**Computed work function, mean nearest-neighbour distance and band gap for a set of films with (100) faces that contain oxygen**

Listed: work function, mean nearest-neighbour distance and band gap of 12 films with (100) faces that contain oxygen. All values were calculated with r2SCAN in the unnamed code.

```json
[
  {"crystal": "Sr2Ca2Bi2O(100)", "crystal structure": "Imm2", "film": "7.2 Å", "work function (eV)": 3.338, "mean nearest-neighbour distance (Å)": 2.711, "band gap (eV)": 0.00},
  {"crystal": "Ba2CoAg2Se2O2(100)", "crystal structure": "I4/mmm", "film": "6.0 Å", "work function (eV)": 3.673, "mean nearest-neighbour distance (Å)": 2.408, "band gap (eV)": 0.00},
  {"crystal": "ZrHf3O8(100)", "crystal structure": "Cmmm", "film": "3.4 Å", "work function (eV)": 5.902, "mean nearest-neighbour distance (Å)": 2.043, "band gap (eV)": 0.00},
  {"crystal": "Sr8Pb4As6O3(100)", "crystal structure": "–", "film": "7 Å, Pb at the surface", "work function (eV)": 3.335, "mean nearest-neighbour distance (Å)": 2.701, "band gap (eV)": 0.00},
  {"crystal": "Ba2IrO4(100)", "crystal structure": "I4/mmm", "film": "8.0 Å", "work function (eV)": 3.109, "mean nearest-neighbour distance (Å)": 2.176, "band gap (eV)": 0.00},
  {"crystal": "Sr2Cu3O5(100)", "crystal structure": "Cmmm", "film": "3.9 Å", "work function (eV)": 4.265, "mean nearest-neighbour distance (Å)": 1.985, "band gap (eV)": 0.00},
  {"crystal": "NbWO4(100)", "crystal structure": "–", "film": "10 Å, O at the surface", "work function (eV)": 4.723, "mean nearest-neighbour distance (Å)": 1.957, "band gap (eV)": 0.00},
  {"crystal": "Mg4NiO5(100)", "crystal structure": "C2/m", "film": "17.1 Å", "work function (eV)": 4.216, "mean nearest-neighbour distance (Å)": 2.026, "band gap (eV)": 0.00},
  {"crystal": "Ba4Sr8As6O3(100)", "crystal structure": "–", "film": "7 Å, Ba at the surface", "work function (eV)": 2.560, "mean nearest-neighbour distance (Å)": 2.749, "band gap (eV)": 0.00},
  {"crystal": "Ba2CuO3(100)", "crystal structure": "Immm", "film": "5.6 Å", "work function (eV)": 2.882, "mean nearest-neighbour distance (Å)": 2.120, "band gap (eV)": 0.00},
  {"crystal": "Ca4P2O(100)", "crystal structure": "I4/mmm", "film": "6.8 Å", "work function (eV)": 3.066, "mean nearest-neighbour distance (Å)": 2.508, "band gap (eV)": 0.00},
  {"crystal": "TiNbO4(100)", "crystal structure": "I-4m2", "film": "7.8 Å", "work function (eV)": 3.660, "mean nearest-neighbour distance (Å)": 1.882, "band gap (eV)": 0.00}
]
```

The mean nearest-neighbour distance ranges from 1.882 Å for TiNbO4(100) to 2.749 Å for Ba4Sr8As6O3(100). Where the work function is larger, the mean nearest-neighbour distance is mostly smaller. An exception is Sr2Ca2Bi2O(100): its work function is larger than that of Ba2CuO3(100) (3.338 eV against 2.882 eV), yet its mean nearest-neighbour distance is larger (2.711 Å against 2.120 Å). A clear difference in the mean nearest-neighbour distance (2.408 Å against 1.882 Å) is found between Ba2CoAg2Se2O2(100) and TiNbO4(100), despite almost equal work functions (3.673 eV against 3.660 eV).